Table of lattice parameter c and net spin moment per atom for crystals of the CdI2 type

I calculated lattice parameter c and net spin moment per atom for 7 crystals of the CdI2 type with vdW-DF-cx, using SIESTA 5.4.2. The results are collected in the table below. Unlike the other values, the mean atomic mass follows from the formula alone.

| crystal | mean atomic mass (u) | c (Å) | net moment per atom (μB) |
|---|---|---|---|
| FeI2 | 103.2 | 6.705 | 1.3 |
| Co2Rh | 73.6 | 6.163 | 1.3 |
| Co2Ag | 75.2 | 6.418 | 1.1 |
| CoCl2 | 43.3 | 5.670 | 1.0 |
| NiCl2 | 43.2 | 5.629 | 0.7 |
| NiI2 | 104.2 | 6.440 | 0.6 |
| CoI2 | 104.2 | 6.185 | 0.4 |

Sorting by lattice parameter c shows a tendency: the crystals with a larger lattice parameter c mostly have a higher mean atomic mass. FeI2 and CoI2 are an exception. FeI2 has the larger lattice parameter c (6.705 Å against 6.185 Å). Yet its mean atomic mass is lower, at 103.2 u against 104.2 u. I find the largest lattice parameter c for FeI2 (6.705 Å) and the smallest for NiCl2 (5.629 Å).